Calculated density and mean nearest-neighbour distance for crystals of three elements

We now look at 14 crystals of three elements. Their density and mean nearest-neighbour distance, as given below, come from PET-OMAD-S calculations carried out in UPET. The mean atomic mass follows from the formula and does not depend on the calculations.

\begin{tabular}{lrrrr}
\hline
crystal & structure & mean atomic mass (u) & density (g/cm³) & mean nearest-neighbour distance (Å) \\
\hline
AuSn2Pb2 & Ccc2 & 169.8 & 10.6 & 2.89 \\
NiIrSi2 & Pmn2\_1 & 76.8 & 9.7 & 2.35 \\
TaNbAl2 & I4/mmm & 82.0 & 8.3 & 2.80 \\
Bi4Te3Se3 & C2 & 145.6 & 7.9 & 2.84 \\
GaIn3Se4 & I422 & 91.3 & 6.0 & 2.79 \\
ZnIn2Se4 & I-4 & 87.3 & 5.5 & 2.50 \\
Ga2SbAs & Pmm2 & 84.0 & 5.5 & 2.51 \\
SrTiO3 & P6\_3/mmc & 36.7 & 5.0 & 2.07 \\
BaAl2Ga2 & Fmmm & 66.1 & 4.9 & 2.81 \\
Sc2SeS & P4/mmm & 50.2 & 4.5 & 2.64 \\
Si5GeN8 & I-4 & 23.2 & 3.9 & 1.75 \\
ScBN2 & R3m & 20.9 & 3.5 & 1.70 \\
Na2BrCl & Amm2 & 40.3 & 2.6 & 2.84 \\
Ca3AsP & Pm-3m & 45.2 & 2.4 & 2.90 \\
\hline
\end{tabular}

The highest density in the table belongs to AuSn2Pb2 (10.6 g/cm³). The lowest density belongs to Ca3AsP (2.4 g/cm³). Crystals with a higher mean atomic mass mostly have a higher density as well, although this is a tendency rather than a strict rule. Compare GaIn3Se4 with NiIrSi2. Although the mean atomic mass of GaIn3Se4 (91.3 u) is higher than that of NiIrSi2 (76.8 u), the density of GaIn3Se4 (6.0 g/cm³) is lower than that of NiIrSi2 (9.7 g/cm³). At first sight it may seem odd that GaIn3Se4 is less dense than NiIrSi2 although its atoms are heavier. The explanation is that they take up more room, with a volume per atom of 25.3 Å³ against 13.1 Å³. Since density is mean atomic mass divided by volume per atom, this is the whole reason.